Here we look at 8 crystals of two elements. Their mean nearest-neighbour distance and minimum direct gap were calculated with WC, using ABINIT 10.8.3, and are given in the table. The mean atomic mass in the table is not a calculated result, since it follows directly from the formula.

```
crystal  structure  mean atomic mass (u)  mean nearest-neighbour distance (Å)  minimum direct gap (eV)
InCl     rock salt                  75.1                               3.1316                    1.034
Ag2Se        Pn-3m                  98.2                               2.4277                    1.388
SrSe     rock salt                  83.3                               3.0981                    2.622
CdF2      fluorite                  50.1                               2.3310                    3.420
ZrO2      I4_1/amd                  41.1                               2.0652                    4.120
LiBr      wurtzite                  43.4                               2.5206                    4.817
SiO2         Fd-3m                  20.0                               1.6068                    5.652
SiO2        P3_121                  20.0                               1.6132                    6.117
```

The mean nearest-neighbour distance ranges from 1.6068 Å for SiO2 (Fd-3m) up to 3.1316 Å for InCl. Most of the time, the crystals whose minimum direct gap is larger are the ones whose mean nearest-neighbour distance is smaller. LiBr and CdF2 depart from this pattern. The minimum direct gap is larger for LiBr (4.817 eV) than for CdF2 (3.420 eV), yet the mean nearest-neighbour distance of LiBr, at 2.5206 Å, is larger than the 2.3310 Å found for CdF2.